Lattice parameter a and density of crystals with the rock-salt structure that contain tellurium

We calculate the lattice parameter a and density of 14 crystals with the rock-salt structure that contain tellurium with PET-MAD-S 1.6 in UPET and collect the values in the table below.

| crystal | a (Å) | density (g/cm³) |
|---|---|---|
| BeTe | 5.373 | 5.848 |
| CuTe | 5.473 | 7.745 |
| ZnTe | 5.732 | 6.805 |
| GaTe | 5.861 | 6.509 |
| ScTe | 5.879 | 5.640 |
| HgTe | 6.103 | 9.590 |
| YTe | 6.154 | 6.171 |
| InTe | 6.236 | 6.641 |
| CaTe | 6.386 | 4.276 |
| SnTe | 6.387 | 6.279 |
| LaTe | 6.450 | 6.596 |
| BiTe | 6.458 | 8.300 |
| PbTe | 6.551 | 7.909 |
| SrTe | 6.690 | 4.774 |

Of all entries, SrTe reaches the largest lattice parameter a (6.690 Å), while BeTe stays at the smallest (5.373 Å). Across these crystals, the density does not follow the lattice parameter a in any clear way. Along ScTe 5.879 Å, YTe 6.154 Å, LaTe 6.450 Å, one element descends its group and the lattice parameter a rises step by step. The lattice parameter a barely separates HgTe (6.103 Å) from YTe (6.154 Å), while the density does: 9.590 g/cm³ against 6.171 g/cm³.